## A table of formation energy, mean nearest-neighbour distance and density for crystals that contain phosphorus

Using GPAW with PBEsol+D3, we calculated the formation energy, mean nearest-neighbour distance and density of 11 crystals that contain phosphorus. The results are tabulated here. No calculation enters the mean atomic mass, which is fixed by the formula.

```
crystal      structure  formation energy (eV/atom)  mean atomic mass (u)  mean nearest-neighbour distance (Å)  density (g/cm³)
CdPbP2           I-42d                       0.074                  95.4                                 2.54             6.17
GaIn3P4          P-43m                      -0.252                  67.3                                 2.44             4.73
Ga2PBr             R3m                      -0.295                  62.6                                 2.48             4.13
Al2Ga4As5P          P1                      -0.353                  61.5                                 2.41             4.60
Ga2AsP            C2/m                      -0.228                  61.3                                 2.35             4.72
AlGa2As2P         Imm2                      -0.381                  57.9                                 2.39             4.41
Al3Ga3As2P4         Cm                      -0.436                  47.0                                 2.38             3.71
Al2Ga4AsP5          P1                      -0.422                  46.9                                 2.36             3.77
CaCuP         P6_3/mmc                      -0.905                  44.9                                 2.52             4.30
Al3AsP2             Cm                      -0.516                  36.3                                 2.37             2.87
GaB2PN2          I-4m2                      -0.397                  25.1                                 1.77             4.34
```

The data show a tendency for mean atomic mass to be higher where formation energy is higher. Compared with Ga2PBr, Ga2AsP has a higher formation energy (-0.228 eV/atom versus -0.295 eV/atom) and yet a lower mean atomic mass (61.3 u versus 62.6 u). Likewise, GaB2PN2 shows a higher formation energy than Al3Ga3As2P4 (-0.397 eV/atom versus -0.436 eV/atom), while its mean atomic mass (25.1 u) is lower than that of Al3Ga3As2P4 (47.0 u). Among all entries, CdPbP2 has the highest formation energy at 0.074 eV/atom, while CaCuP has the lowest at -0.905 eV/atom. Whether each of these crystals can be synthesised is not settled by such calculations. Some of them exist only on paper.